## Computed minimum direct gaps for crystals that contain selenium

The minimum direct gaps reported here for 16 crystals that contain selenium are calculated values. They were obtained with GPAW 26.7.0, using PBEsol+D3(BJ). The crystal structures were relaxed beforehand with PBE+D3(BJ). The mean atomic mass depends only on the chemical formula and is therefore not a result of the calculations.

```json
[
  {"crystal": "BiSbSe3 (Cm)", "minimum direct gap (eV)": 0.20, "mean atomic mass (u)": 114},
  {"crystal": "GaIn3Se4 (Cm)", "minimum direct gap (eV)": 0.24, "mean atomic mass (u)": 91},
  {"crystal": "Bi2Sb4Te3Se6 (C2/m)", "minimum direct gap (eV)": 0.26, "mean atomic mass (u)": 117},
  {"crystal": "Sb4Te4SeS (Pm)", "minimum direct gap (eV)": 0.38, "mean atomic mass (u)": 111},
  {"crystal": "In2SeS (Pm)", "minimum direct gap (eV)": 0.41, "mean atomic mass (u)": 85},
  {"crystal": "Bi2TeSe2 (R-3m)", "minimum direct gap (eV)": 0.50, "mean atomic mass (u)": 141},
  {"crystal": "AlGaIn2Se3S (P3m1)", "minimum direct gap (eV)": 0.55, "mean atomic mass (u)": 74},
  {"crystal": "Bi2TeSeS (R3m)", "minimum direct gap (eV)": 0.76, "mean atomic mass (u)": 131},
  {"crystal": "In2Se3 (Pnma)", "minimum direct gap (eV)": 0.76, "mean atomic mass (u)": 93},
  {"crystal": "Sb2Se3 (Pnma)", "minimum direct gap (eV)": 0.76, "mean atomic mass (u)": 96},
  {"crystal": "SnSeS (P2_1/m)", "minimum direct gap (eV)": 0.84, "mean atomic mass (u)": 77},
  {"crystal": "Sn3SeS5 (Cm)", "minimum direct gap (eV)": 0.99, "mean atomic mass (u)": 66},
  {"crystal": "Sn2SeS3 (Cm)", "minimum direct gap (eV)": 1.12, "mean atomic mass (u)": 69},
  {"crystal": "Al4Se3S (Pm)", "minimum direct gap (eV)": 1.13, "mean atomic mass (u)": 47},
  {"crystal": "Rb4SrSe2F2 (P4/mmm)", "minimum direct gap (eV)": 1.23, "mean atomic mass (u)": 69},
  {"crystal": "Na4SrSe2F2 (P4/mmm)", "minimum direct gap (eV)": 1.48, "mean atomic mass (u)": 42}
]
```

The mean atomic masses and minimum direct gaps in the table are broadly anticorrelated: crystals with a higher mean atomic mass mostly show a smaller minimum direct gap. An exception to this trend is Bi2TeSeS: its mean atomic mass is higher than that of GaIn3Se4 (131 u vs 91 u), yet its minimum direct gap is larger (0.76 eV vs 0.24 eV). Among the crystals in the table, 4 contain antimony. Their mean minimum direct gap is 0.40 eV, while that of the others is 0.83 eV.

From calculations of this kind it is not apparent whether all of these crystals can be made. Some of them exist only on paper.